Computed electron affinity, energy above the bulk, band gap and ionisation energy, single layers

For 12 single layers, electron affinity, energy above the bulk, band gap and ionisation energy were calculated with r2SCAN+rVV10, using the unnamed plane-wave code. The results are collected below.

```
crystal     electron affinity (eV)  energy above the bulk (J/m²)  band gap (eV)  ionisation energy (eV)
LiBiBr2Cl2                    3.50                           0.2            3.4                     6.9
WTe2                          3.70                           0.4            1.2                     4.9
InTe                          3.73                           0.2            2.0                     5.7
ZnWO4                         3.93                           0.4            4.0                     7.9
WS2                           3.98                           0.4            2.0                     6.0
Sn3Se3S                       4.61                           0.5            0.4                     5.0
ZnMoO4                        4.62                           0.4            3.4                     8.0
Pt2Sn3S10                     4.69                           0.3            2.0                     6.7
NiBr2                         4.79                           0.2            1.8                     6.6
CrClO                         4.79                           0.2            1.7                     6.4
HgSO4                         4.82                           0.8            2.8                     7.6
MnPS3                         4.86                           0.3            0.9                     5.7
```

ZnWO4 and Sn3Se3S mark the two ends of the range in band gap, with 4.0 eV and 0.4 eV. In general, the band gap increases with the ionisation energy, though not in every case. Compare CrClO and InTe. With 6.4 eV, the ionisation energy of CrClO is higher than the 5.7 eV of InTe, yet its band gap, 1.7 eV, is smaller than 2.0 eV. The mean band gap is 3.0 eV among the 4 crystals that contain oxygen and 1.7 eV among the others.